Computed degree of spin polarisation near the Fermi level and net spin moment per atom in crystals that contain vanadium

Below are 11 crystals that contain vanadium. Their degree of spin polarisation near the Fermi level and net spin moment per atom come from WC calculations run in SIESTA 5.4.2. These values rest on structures relaxed earlier with PBE. The mean atomic mass is read off the formula, so it does not depend on the calculations.

| crystal | structure | degree of spin polarisation (%) | net moment per atom (μB) | mean atomic mass (u) |
|---|---|---|---|---|
| VO2 | I4_1/amd | 99.3 | 0.33 | 27.65 |
| VO2 | rutile | 97.6 | 0.33 | 27.65 |
| TiVO4 | I-4m2 | 95.7 | 0.17 | 27.13 |
| TiVO4 | Imm2 | 95.2 | 0.17 | 27.13 |
| VNiSi | half-Heusler | 87.1 | 0.32 | 45.91 |
| VCo2Pb | Heusler | 79.1 | 0.72 | 94.00 |
| VWO4 | Cmmm | 56.6 | 0.35 | 49.80 |
| LaVSO2 | P4/mmm | 49.6 | 0.30 | 50.78 |
| VCo2Si | Heusler | 37.8 | 0.68 | 49.22 |
| VGe2B | R3m | 30.5 | 0.82 | 51.75 |
| Nb2VN3 | Immm | 30.4 | 0.21 | 46.46 |

The highest degree of spin polarisation near the Fermi level in the set belongs to VO2 (I4_1/amd) at 99.3 %, the lowest to Nb2VN3 at 30.4 %. Sorting by degree of spin polarisation near the Fermi level roughly sorts by mean atomic mass as well, but in the opposite direction. VCo2Pb and Nb2VN3 go the other way. Although the degree of spin polarisation near the Fermi level of VCo2Pb is higher (79.1 % versus 30.4 %), its mean atomic mass of 94.00 u is higher than the 46.46 u found for Nb2VN3. Averaged over the 6 crystals that contain oxygen, the degree of spin polarisation near the Fermi level is 82.3 %. Over the rest it is 53.0 %.